We calculate net spin moment per atom and formation energy for 16 crystals of four elements with LDA, using Quantum ESPRESSO 7.5, and list them below. The mean atomic mass is not a calculated result. It follows from the formula.

```json
[
  {"crystal": "Al7CoCu4Ir4 (Cmm2)", "net moment per atom (μB)": 0.141, "mean atomic mass (u)": 79, "formation energy (eV/atom)": -0.531},
  {"crystal": "Cr2CuAgSe4 (Cm)", "net moment per atom (μB)": 0.750, "mean atomic mass (u)": 74, "formation energy (eV/atom)": -0.213},
  {"crystal": "Mn2Co4GeSb (R-3m)", "net moment per atom (μB)": 1.335, "mean atomic mass (u)": 67, "formation energy (eV/atom)": -0.071},
  {"crystal": "CaHfCo5Ni5 (Cmm2)", "net moment per atom (μB)": 0.676, "mean atomic mass (u)": 67, "formation energy (eV/atom)": -0.060},
  {"crystal": "FeHgPd2O4 (C2/m)", "net moment per atom (μB)": 0.205, "mean atomic mass (u)": 67, "formation energy (eV/atom)": -0.760},
  {"crystal": "Fe3CoNiPd (P4mm)", "net moment per atom (μB)": 1.792, "mean atomic mass (u)": 65, "formation energy (eV/atom)": 0.094},
  {"crystal": "MnFe2Ni8Pd (Pmmm)", "net moment per atom (μB)": 1.176, "mean atomic mass (u)": 62, "formation energy (eV/atom)": -0.046},
  {"crystal": "CaZrCo5Ni5 (Cmm2)", "net moment per atom (μB)": 0.679, "mean atomic mass (u)": 60, "formation energy (eV/atom)": -0.064},
  {"crystal": "Hf2TiVO8 (Pmmm)", "net moment per atom (μB)": 0.083, "mean atomic mass (u)": 49, "formation energy (eV/atom)": -3.407},
  {"crystal": "V4CdHgO8 (F-43m)", "net moment per atom (μB)": 0.536, "mean atomic mass (u)": 46, "formation energy (eV/atom)": -2.022},
  {"crystal": "MnZn3Be3Co (P-4m2)", "net moment per atom (μB)": 0.216, "mean atomic mass (u)": 42, "formation energy (eV/atom)": -0.008},
  {"crystal": "Mn2CrAlN (P4/mmm)", "net moment per atom (μB)": 0.415, "mean atomic mass (u)": 41, "formation energy (eV/atom)": -0.529},
  {"crystal": "ZnCdNi4O8 (F-43m)", "net moment per atom (μB)": 0.251, "mean atomic mass (u)": 39, "formation energy (eV/atom)": -1.171},
  {"crystal": "VAuC2O6 (R-3)", "net moment per atom (μB)": 0.200, "mean atomic mass (u)": 37, "formation energy (eV/atom)": -1.437},
  {"crystal": "FeCoNi2B4 (Pmm2)", "net moment per atom (μB)": 0.097, "mean atomic mass (u)": 34, "formation energy (eV/atom)": -0.394},
  {"crystal": "RbVMnO6 (Imma)", "net moment per atom (μB)": 0.111, "mean atomic mass (u)": 32, "formation energy (eV/atom)": -2.011}
]
```

The net spin moment per atom is largest for Fe3CoNiPd, at 1.792 μB, and smallest for Hf2TiVO8, at 0.083 μB. Crystals with a larger net spin moment per atom tend to have a higher formation energy as well. Compare V4CdHgO8 with FeCoNi2B4: the net spin moment per atom of V4CdHgO8 is larger at 0.536 μB (against 0.097 μB), but its formation energy of -2.022 eV/atom is lower than the -0.394 eV/atom of FeCoNi2B4.